### Transverse speed of sound, maximum zone-centre phonon frequency without LO shift, formation energy and elastic constant C12 of crystals of space group Pm-3m

The transverse speed of sound, maximum zone-centre phonon frequency without LO shift, formation energy and elastic constant C12 were calculated for 17 crystals of space group Pm-3m. The method is SevenNet-l3i5. The program is SevenNet 0.13.0.

```
crystal,transverse speed of sound (km/s),"max. phonon at Γ, no LO shift (cm⁻¹)",formation energy (eV/atom),C12 (GPa)
Ti4C3N,5.799,598,-1.17,125
Cr3InN4,3.642,589,-0.02,134
YB6,3.613,1360,-0.41,77
V4CN3,3.328,526,-0.87,195
ZrHf3N4,3.160,523,-1.77,141
Ca3MgO,3.104,231,-1.16,22
Sc3ZnO,2.944,350,-1.48,61
Hf3InN4,2.868,439,-1.18,179
VAl3N,2.787,467,0.13,82
ZnCu3O4,2.647,459,-0.64,148
MgZn3Se4,2.377,213,-0.61,50
Sr3MgO,2.316,168,-1.10,21
W3SnC,1.927,439,0.33,173
La3ZrO,1.634,230,-1.00,46
La3YO,1.583,194,-1.11,40
CeIr3B,1.564,342,-0.59,142
La3SnO,1.535,249,-1.55,49
```

The largest value of the transverse speed of sound is 5.799 km/s, for Ti4C3N. The smallest is 1.535 km/s, for La3SnO. The maximum zone-centre phonon frequency without LO shift and the transverse speed of sound tend to rise together. A higher maximum zone-centre phonon frequency without LO shift mostly goes with a higher transverse speed of sound. Compare La3SnO and Sr3MgO. La3SnO has a higher maximum zone-centre phonon frequency without LO shift, 249 cm⁻¹ against 168 cm⁻¹. Yet its transverse speed of sound is lower, 1.535 km/s against 2.316 km/s.